For 6 crystals of space group F-43m that contain sulfur, we calculated the formation energy and effective hole mass with PBEsol, using the unnamed code. The results are given below.

| crystal | formation energy (eV/atom) | hole mass (mₑ) |
|---|---|---|
| CsInMoS4 | -0.426 | 0.834 |
| Ag8S3O | 0.043 | 0.502 |
| Cu8SeSO2 | -0.144 | 0.381 |
| MgIn4HgS8 | -0.692 | 1.143 |
| CsLiMoS4 | -0.781 | 1.183 |
| Ag8SO3 | 0.003 | 0.443 |

The formation energy mostly decreases as the effective hole mass increases. Compared with Cu8SeSO2, Ag8S3O has a larger effective hole mass (0.502 mₑ against 0.381 mₑ) but a higher formation energy (0.043 eV/atom against -0.144 eV/atom), contrary to the trend. Ag8S3O has the highest formation energy in the table, and CsLiMoS4 has the lowest formation energy.